Mean nearest-neighbour distance, surface energy, band gap and electron affinity across films with (010) faces

The mean nearest-neighbour distance, surface energy, band gap and electron affinity of 13 films with (010) faces were calculated with PBEsol in VASP and are gathered in the table that follows.

\begin{tabular}{lrrrrrr}
\hline
crystal & crystal structure & film & mean nearest-neighbour distance (Å) & surface energy (J/m²) & band gap (eV) & electron affinity (eV) \\
\hline
Al3Ga3Sb2As3P(010) & Cm & 6.1 Å & 2.46 & 0.7 & 0.2 & 4.958 \\
In6Sb2AsP3(010) & Cm & 6.5 Å & 2.59 & 0.5 & 0.4 & 4.567 \\
AlGa2SbAs2(010) & Imm2 & 10.3 Å & 2.48 & 0.6 & 0.5 & 4.302 \\
Al2GaSb2As(010) & Imm2 & 19.1 Å & 2.53 & 0.7 & 0.5 & 4.326 \\
Al4Sb3As(010) & Cm & 10.7 Å & 2.55 & 0.6 & 0.5 & 4.495 \\
Mg3NiC4(010) & Immm & 4.3 Å & 1.70 & 0.9 & 0.7 & 3.341 \\
Sb4Te5Se(010) & Cm & 8.5 Å & 2.75 & 0.4 & 0.8 & 4.098 \\
MgZn2CdTe4(010) & Cm & 8.8 Å & 2.64 & 0.3 & 1.8 & 3.543 \\
AlGa2N3(010) & Imm2 & 9.5 Å & 1.88 & 2.0 & 2.1 & 3.862 \\
GaAlN2(010) & Pmc2\_1 & 10.9 Å & 1.87 & 1.8 & 2.3 & 3.605 \\
ScTaO4(010) & P-1 & 15.3 Å & 1.97 & 1.9 & 2.5 & 1.129 \\
Si2CSO(010) & Cc & 6.2 Å & 1.78 & -0.2 & 3.6 & 2.875 \\
SiO2(010) & Pna2\_1 & 10.6 Å & 1.60 & 2.0 & 3.7 & 4.302 \\
\hline
\end{tabular}

No crystal here exceeds Al3Ga3Sb2As3P(010) in electron affinity, and none falls below ScTaO4(010), whose value of 1.129 eV compares with 4.958 eV for Al3Ga3Sb2As3P(010). On the whole, the electron affinity runs against the band gap. Where the band gap is larger, the electron affinity is usually smaller. Compare SiO2(010) with Mg3NiC4(010). The former has the larger band gap, 3.7 eV against 0.7 eV, but its electron affinity is larger, 4.302 eV against 3.341 eV. Taking only the 3 crystals that contain oxygen, the electron affinity averages 2.769 eV, whereas the others average 4.110 eV.